Computed distance to the site's neighbours, substitution energy and density of states near the Fermi level for point defects in crystals that contain carbon

We consider 18 point defects in crystals that contain carbon. Their distance to the site's neighbours, substitution energy and density of states near the Fermi level were calculated at the PBEsol level with VASP and are listed in the table.

| crystal | crystal structure | defect | mean distance to neighbours (Å) | substitution energy (eV) | DOS within 0.4 eV of the Fermi level (states/eV per atom) |
|---|---|---|---|---|---|
| ZrWCS | P-6m2 | Te-doped, cell of 32 atoms | 2.7878 | 2.77 | 0.4 |
| Zr3CN | R3c | Se-doped, cell of 30 atoms | 2.5369 | 2.43 | 0.6 |
| Hf2TiCN2 | P3m1 | Ge-doped, cell of 24 atoms | 2.4193 | 3.74 | 0.3 |
| ZrHfCN | P3m1 | Na-doped, cell of 36 atoms | 2.4037 | 5.09 | 0.3 |
| NbMo3CN3 | P3m1 | Se-doped, cell of 32 atoms | 2.3907 | 3.93 | 0.4 |
| Hf3CN2 | P-3m1 | O-doped, cell of 24 atoms | 2.3238 | -1.11 | 0.3 |
| Ti2CN | P4/mmm | Si-doped, cell of 32 atoms | 2.2909 | 4.04 | 0.3 |
| WSiC2 | P3m1 | As-doped, −0.5% biaxial strain in the (0001) plane, cell of 32 atoms | 2.2517 | 2.24 | 0.3 |
| Hf2CN | C2/m | Ta-doped, cell of 32 atoms | 2.2463 | 1.47 | 0.2 |
| Nb3CN2 | P-6m2 | O-doped, cell of 24 atoms | 2.2426 | -3.95 | 0.3 |
| In2Fe2SeC | P4mm | Cl-doped, cell of 24 atoms | 2.2262 | 0.96 | 0.6 |
| TaNbC2 | R-3m | W-doped, cell of 32 atoms | 2.2048 | 1.65 | 0.3 |
| Al2Mo3C | P4_132 | B-doped, cell of 24 atoms | 2.2034 | -0.11 | 0.6 |
| TiVCN | R3m | Hf-doped, cell of 28 atoms | 2.1677 | 0.31 | 0.4 |
| TiNbC2 | R-3m | W-doped, cell of 28 atoms | 2.1673 | 1.79 | 0.3 |
| Ti8CN3 | Cmmm | O-doped, cell of 24 atoms | 2.0713 | -1.52 | 0.5 |
| ScCrC2 | P6_3/mmc | O-doped, cell of 32 atoms | 2.0640 | -3.01 | 0.5 |
| Si3Ge2C | P3m1 | N-doped, +2.25% biaxial strain in the (0001) plane, cell of 24 atoms | 1.6743 | -2.11 | 0.1 |

The substitution energy ranges from -3.95 eV for O-doped Nb3CN2 to 5.09 eV for Na-doped ZrHfCN. As a rule, though not without exceptions, the crystals with the larger distances to the site's neighbours also show the higher substitution energies. An example that departs from the trend is O-doped Hf3CN2. Its distance to the site's neighbours of 2.3238 Å lies above the 2.1673 Å of W-doped TiNbC2, yet its substitution energy is lower: -1.11 eV against 1.79 eV. For Ta-doped Hf2CN and O-doped Nb3CN2, the distance to the site's neighbours is nearly the same, 2.2463 Å and 2.2426 Å, whereas the substitution energy differs clearly, 1.47 eV compared with -3.95 eV. The defects are neutral, and their energies are given for atoms exchanged with the pure elements.